## Birefringence, Debye temperature and Young's modulus computed for crystals of space group P-3m1 that contain oxygen

Calculated quantities: birefringence, Debye temperature and Young's modulus. Set: 15 crystals of space group P-3m1 that contain oxygen. Method: PBEsol. Program: VASP.

| crystal | birefringence, extraordinary less ordinary index | elastic Debye temperature (K) | Young's modulus (GPa) |
|---|---|---|---|
| ScInW2O8 | -0.0908 | 238.1 | 46.36 |
| BaMgAg2P2O8 | -0.0021 | 366.6 | 93.92 |
| La2O3 | -0.0159 | 338.6 | 118.31 |
| Sc2GaInO6 | -0.0473 | 431.9 | 121.81 |
| La2SeO2 | 0.0196 | 344.0 | 130.89 |
| Lu2O3 | -0.0350 | 312.6 | 134.56 |
| ScAlCu2O4 | -0.2452 | 509.2 | 151.53 |
| Sr2CaO3 | 0.0015 | 489.3 | 157.85 |
| SrCaO2 | 0.0025 | 521.8 | 164.99 |
| LuGa2InO6 | -0.0048 | 476.8 | 207.26 |
| Mg4ZnCdO6 | 0.0015 | 640.2 | 225.38 |
| YAl2InO6 | -0.0519 | 610.1 | 228.94 |
| YbYAl2O6 | -0.0463 | 577.1 | 236.87 |
| ScAl2GaO6 | -0.0947 | 746.6 | 265.98 |
| Sr3HfTi2O9 | -0.0081 | 606.0 | 273.03 |

The largest value of Debye temperature is found for ScAl2GaO6, the smallest for ScInW2O8. The two values are 746.6 K and 238.1 K. Crystals with a higher Young's modulus mostly have a higher Debye temperature as well. Lu2O3 and BaMgAg2P2O8 deviate from this tendency. Lu2O3 has the higher Young's modulus of the two (134.56 GPa against 93.92 GPa), yet its Debye temperature is lower than that of BaMgAg2P2O8 (312.6 K against 366.6 K). LuGa2InO6 and ScAlCu2O4 also run counter to the tendency. Of the two, LuGa2InO6 has the higher Young's modulus (207.26 GPa versus 151.53 GPa), while its Debye temperature is lower (476.8 K versus 509.2 K).